## Results: density of states near the Fermi level and mean nearest-neighbour distance of crystals of space group Immm that contain antimony

For 11 crystals of space group Immm that contain antimony, the density of states near the Fermi level and mean nearest-neighbour distance were computed with PBE using VASP 6.6.1, and the results are collected in the following table. The mean atomic mass listed for each crystal is fixed by its formula rather than computed.

| crystal | mean atomic mass (u) | DOS within 0.2 eV of the Fermi level (states/eV per atom) | mean nearest-neighbour distance (Å) |
|---|---|---|---|
| BiSbTe3 | 143 | 0.673 | 3.122 |
| ScSbTe3 | 110 | 0.622 | 2.961 |
| BiSbSe3 | 114 | 0.580 | 2.905 |
| InNi2Sb | 88 | 0.555 | 2.716 |
| ScSbSe3 | 81 | 0.514 | 2.743 |
| GaSb | 96 | 0.407 | 2.884 |
| InSbTe3 | 124 | 0.399 | 3.085 |
| GaSbTe3 | 115 | 0.384 | 3.029 |
| InSbSe3 | 95 | 0.358 | 2.838 |
| In3Sb2N | 100 | 0.346 | 2.592 |
| GaSbSe3 | 86 | 0.309 | 2.738 |

When the crystals are compared in pairs, the one with the larger mean nearest-neighbour distance usually also has the higher mean atomic mass. A counterexample is ScSbSe3, whose mean nearest-neighbour distance (2.743 Å) is larger than that of In3Sb2N (2.592 Å) but whose mean atomic mass (81 u) is lower than the value for In3Sb2N (100 u). Of the crystals listed, BiSbTe3 has the largest mean nearest-neighbour distance, 3.122 Å, and In3Sb2N has the smallest mean nearest-neighbour distance, 2.592 Å.